## Volume per atom and shear modulus of crystals of three elements

This report covers 12 crystals of three elements. Their volume per atom and shear modulus were obtained from r2SCAN calculations carried out with VASP.

| crystal | volume per atom (Å³) | shear modulus (GPa) |
|---|---|---|
| Ca3PbF8 (Pm-3m) | 14.4 | 37 |
| Cd3SeS2 (Imm2) | 26.6 | 16 |
| AlAgTe2 (I-42d) | 30.7 | 18 |
| SrMgSi (P4/nmm) | 25.8 | 34 |
| Ga3AlN4 (P-43m) | 11.2 | 115 |
| LaPtSb (half-Heusler) | 26.6 | 28 |
| Sn3SeS2 (P-3m1) | 25.4 | 32 |
| Al3GaRu2 (C2) | 13.8 | 112 |
| Cs2PtCl6 (Fm-3m) | 30.5 | 7 |
| Al4As3P (Amm2) | 22.2 | 47 |
| MgGaNi2 (Heusler) | 12.5 | 46 |
| Sc3GaN4 (C2/m) | 11.0 | 136 |

Sc3GaN4 has the highest shear modulus in the table, at 136 GPa, and Cs2PtCl6 has the lowest shear modulus, at 7 GPa. Crystals with a larger volume per atom tend to have a lower shear modulus, though this is not a strict rule.

An example that breaks the trend is AlAgTe2, which has a larger volume per atom than Cd3SeS2 (30.7 Å³ and 26.6 Å³) but a shear modulus that is higher (18 GPa and 16 GPa). The mean shear modulus is 102 GPa among the 4 crystals that contain gallium and 27 GPa among the rest.